Exercise: minimum direct gap and ionisation energy of films that contain arsenic

This exercise uses calculated data for 15 films that contain arsenic. The table gives minimum direct gap and ionisation energy, obtained with HSE06@PBE in GPAW. The geometries used here come from an earlier relaxation with LDA.

| crystal | crystal structure | film | minimum direct gap (eV) | ionisation energy (eV) |
|---|---|---|---|---|
| Ga3As2N(10-10) | – | 10 Å, N at the surface | 0.6 | 5.10 |
| B6AsP2N3(10-10) | P31m | 13.0 Å | 0.7 | 4.30 |
| Ga2SbAs(110) | – | 9 Å, As at the surface | 1.3 | 4.97 |
| AlGa2In2As5(010) | Cm | 6.1 Å | 1.3 | 5.39 |
| Ga2InAs3(100) | Imm2 | 6.1 Å | 1.3 | 5.29 |
| Ga3AsP2(100) | I-4m2 | 5.8 Å | 1.4 | 5.57 |
| GaAs(10-10) | – | 10 Å, As at the surface | 1.8 | 5.24 |
| AlGa4As5(010) | Cm | 8.0 Å | 1.9 | 5.43 |
| Al2Ga2In2SbAs5(11-20) | – | 8 Å, Sb at the surface | 2.0 | 5.31 |
| GaAlAs2(010) | Cm | 11.9 Å | 2.2 | 5.58 |
| B5As2P3(110) | – | 8 Å, As at the surface | 2.2 | 5.59 |
| NaYAsBr(11-20) | R3m | 4.1 Å | 2.2 | 4.66 |
| AlGaInAs3(11-20) | P3m1 | 4.1 Å | 2.4 | 5.70 |
| Al2AsP(11-20) | P3m1 | 9.8 Å | 2.5 | 5.98 |
| GaAl3As4(010) | Cm | 4.0 Å | 2.7 | 6.10 |

The minimum direct gap and the ionisation energy go roughly hand in hand here. A larger minimum direct gap generally comes with a higher ionisation energy. An exception to the trend: NaYAsBr(11-20) has a larger minimum direct gap than AlGa2In2As5(010) (2.2 eV against 1.3 eV), but a lower ionisation energy (4.66 eV against 5.39 eV). The minimum direct gap ranges from 0.6 eV for Ga3As2N(10-10) to 2.7 eV for GaAl3As4(010). So GaAl3As4(010) has the largest value, and Ga3As2N(10-10) has the smallest. The mean minimum direct gap depends on the group. It is 2.1 eV for the 7 crystals that contain aluminium. It is 1.4 eV for those that do not.